The mean nearest-neighbour distance and electron affinity of sheets that contain hafnium from calculation

Below are the mean nearest-neighbour distance and electron affinity of 15 sheets that contain hafnium, all calculated with PBE using Quantum ESPRESSO 7.5.

| crystal | mean nearest-neighbour distance (Å) | electron affinity (eV) |
|---|---|---|
| HfO2 | 2.1064 | 2.94 |
| ZrHfSeS5 | 2.3894 | 4.75 |
| HfTiS4 | 2.4672 | 5.64 |
| HfS2 | 2.5553 | 5.09 |
| Zr2HfS6 | 2.5595 | 5.23 |
| ZrHfS4 | 2.5620 | 5.22 |
| HfSnS4 | 2.5645 | 6.26 |
| HfSn2S6 | 2.5782 | 5.64 |
| HfSn3S8 | 2.5856 | 5.90 |
| ZrHfTeSeS2 | 2.6359 | 5.21 |
| Hf3TiSe8 | 2.6377 | 5.23 |
| HfTeS | 2.6835 | 5.16 |
| HfSe2 | 2.6884 | 4.91 |
| ZrHf3Se8 | 2.6943 | 5.00 |
| HfTeSe | 2.7565 | 4.70 |

Knowing the electron affinity of a crystal in this set says little about its mean nearest-neighbour distance. Of the crystals in the table, HfTeSe has the largest mean nearest-neighbour distance, at 2.7565 Å, and HfO2 has the smallest mean nearest-neighbour distance, at 2.1064 Å.